I ran PBEsol calculations in VASP for 10 films that contain zirconium. The table gives their minimum direct gap and electron affinity.

| crystal | crystal structure | film | minimum direct gap (eV) | electron affinity (eV) |
|---|---|---|---|---|
| ZrSe2(100) | P2_1/c | 19.2 Å | 0.234 | 5.312 |
| Zr3Si3Se4O8(001) | – | 8 Å, Se at the surface | 0.775 | 4.497 |
| Zr5Si5Se4O16(001) | – | 13 Å, Se at the surface | 0.822 | 4.350 |
| ZrHfSe2O2(010) | – | 7 Å, Se at the surface | 0.273 | 4.287 |
| MgZrSb2(11-20) | R-3m | 4.0 Å | 0.910 | 4.224 |
| ZrO2(010) | Pca2_1 | 10.1 Å | 3.416 | 3.760 |
| Ba2ZrS4(100) | I4/mmm | 12.3 Å | 1.008 | 3.699 |
| ZrSO(001) | P2_13 | 8.5 Å | 2.214 | 2.898 |
| ZrHfO4(010) | – | 7 Å, O at the surface | 3.568 | 2.352 |
| Ba2ZrO4(100) | I4/mmm | 6.3 Å | 2.558 | 1.304 |

The minimum direct gap of ZrHfO4(010) is the largest here, 3.568 eV. The minimum direct gap of ZrSe2(100) is the smallest, 0.234 eV. Crystals with a larger electron affinity mostly have a smaller minimum direct gap. It is a tendency, not a strict rule.

ZrO2(010) and ZrSO(001) go against this. ZrO2(010) has the larger electron affinity, 3.760 eV against 2.898 eV. Yet its minimum direct gap is larger, 3.416 eV against 2.214 eV. The electron affinity hardly differs between ZrO2(010) and Ba2ZrS4(100) (3.760 eV and 3.699 eV). The minimum direct gap does: 3.416 eV for ZrO2(010), 1.008 eV for Ba2ZrS4(100).